### Films that contain aluminium: density of states near the Fermi level and work function

Consider 7 films that contain aluminium. For each of them, density of states near the Fermi level and work function were calculated with WC, using SIESTA 5.4.2, and the results are collected in the table. Structural relaxation was not part of these runs: it had been done before with PBEsol.

| crystal | crystal structure | film | DOS within 0.2 eV of the Fermi level (states/eV per atom) | work function (eV) |
|---|---|---|---|---|
| TiAlW(001) | Fmm2 | 14.0 Å | 1.1 | 4.29 |
| AlCoCu(110) | I4mm | 10.0 Å | 0.8 | 4.68 |
| TiAl5AgW2(010) | Fmm2 | 20.2 Å | 0.7 | 4.31 |
| Al3Ni(010) | C2/m | 5.6 Å | 0.6 | 4.14 |
| AlMoB(001) | Cmcm | 9.3 Å | 0.4 | 4.17 |
| BaAl4(100) | I4/mmm | 11.3 Å | 0.4 | 3.12 |
| AlAg(11-20) | R-3m | 5.8 Å | 0.3 | 3.86 |

The density of states near the Fermi level ranges from 0.3 states/eV per atom for AlAg(11-20) up to 1.1 states/eV per atom for TiAlW(001). If the rows are compared pairwise, the one with the higher density of states near the Fermi level usually also has the larger work function. Against the tendency, TiAlW(001) combines a higher density of states near the Fermi level than AlCoCu(110) (1.1 states/eV per atom against 0.8 states/eV per atom) with a work function that is smaller (4.29 eV against 4.68 eV).